# Table: band gap, formation energy and volume per atom, crystals that contain oxygen

Below are 11 crystals that contain oxygen with their band gap, formation energy and volume per atom. All values were calculated in SIESTA 5.4.2 at the WC level.

```
crystal             band gap (eV)  formation energy (eV/atom)  volume per atom (Å³)
SnO2 (P6_222)               1.732                     -1.1153                 22.61
BaAg2O2 (I4_1/amd)          1.716                     -1.2395                 18.15
RbBiO2 (R-3m)               0.765                     -1.3901                 18.46
NbSeO (Cmmm)                0.000                     -1.5825                 16.46
SiGe3O8 (C2/m)              1.656                     -1.9706                  9.21
BaNaRePbO6 (F-43m)          1.827                     -2.0048                 13.85
WO2 (rutile)                0.000                     -2.0265                 11.02
NbVO5 (Cm)                  1.526                     -2.5566                 13.01
TiVO4 (Cmmm)                0.000                     -2.9514                 10.06
YTaO4 (Cmmm)                2.607                     -3.3613                 13.13
YScO3 (P3m1)                3.614                     -3.6778                 12.14
```

Most crystals with a larger volume per atom have a higher formation energy too, but the trend is not strict. YTaO4 goes against this: its volume per atom is larger than that of SiGe3O8 (13.13 Å³ against 9.21 Å³), yet its formation energy of -3.3613 eV/atom is lower than the -1.9706 eV/atom of SiGe3O8. Range of formation energy: from -3.6778 eV/atom for YScO3 up to -1.1153 eV/atom for SnO2.